# Table of maximum gap near the Fermi level and change in volume per atom for point defects in crystals that contain nitrogen

Here we compare 10 point defects in crystals that contain nitrogen. For each one the table gives the maximum gap near the Fermi level and change in volume per atom. The values come from r2SCANh calculations in the unnamed code.

| crystal | crystal structure | defect | max. gap near the Fermi level (eV) | change in volume (%) |
|---|---|---|---|---|
| AlN | wurtzite | Br-doped, cell of 72 atoms | 4.83 | 2.82 |
| AgBC4N4 | P-43m | As-doped, cell of 40 atoms | 4.65 | 3.01 |
| Zn2PN3 | Cmc2_1 | 25% Sb | 3.04 | 5.76 |
| Si2N2O | Cmc2_1 | Mo-doped, cell of 60 atoms | 2.91 | 1.51 |
| TaNO | C2/m | Bi-doped, cell of 48 atoms | 2.37 | 1.24 |
| Si3N4 | P6_3/m | 4.17% Nb | 2.06 | 1.81 |
| Ca2NiN2 | I4/mmm | O-doped, cell of 30 atoms | 1.50 | -0.65 |
| ScN | rock salt | Y-doped, cell of 54 atoms | 0.92 | 1.12 |
| InN | wurtzite | Na-doped, cell of 48 atoms | 0.42 | 0.77 |
| Al6C3N2 | R-3m | Ga-doped, cell of 44 atoms | 0.38 | 0.31 |

As a rule, a larger change in volume per atom comes with a larger maximum gap near the Fermi level. The rule is a tendency, not a law. An exception is Zn2PN3 with 25% Sb against Br-doped AlN: Zn2PN3 with 25% Sb has the larger change in volume per atom of the two (5.76 % against 2.82 %), yet its maximum gap near the Fermi level of 3.04 eV is smaller than that of Br-doped AlN (4.83 eV).